This exercise uses 7 crystals that contain copper. Their minimum direct gap, shear modulus, elastic constant C11 and elastic constant C33 come from calculations with LDA in GPAW.

```
crystal            minimum direct gap (eV)  shear modulus (GPa)  C11 (GPa)  C33 (GPa)
CuBTe2 (I-42d)                       1.083                 49.2      134.5      126.1
InCuO2 (R-3m)                        0.886                 38.8      194.3      376.5
SrCu2Se2 (I4/mmm)                    0.823                 25.4      139.9      127.9
GaCu2BSe4 (I-4)                      1.004                 41.4      128.6      127.7
CuScO2 (R-3m)                        2.211                 48.0      234.5      432.4
GaCuO2 (R-3m)                        1.755                 65.0      276.4      559.2
NaCuS (P4/nmm)                       0.435                 31.3      123.1       96.5
```

Crystals with a higher elastic constant C11 mostly have a higher elastic constant C33 as well. Not every pair follows the trend. Take CuBTe2 and GaCu2BSe4, with an elastic constant C11 of 134.5 GPa and 128.6 GPa. The elastic constant C33 values are 126.1 GPa and 127.7 GPa. So the elastic constant C33 of CuBTe2 is lower, against the trend. 3 crystals in the table contain oxygen. Their mean elastic constant C33 is 456.0 GPa. The other crystals have a mean elastic constant C33 of 119.5 GPa.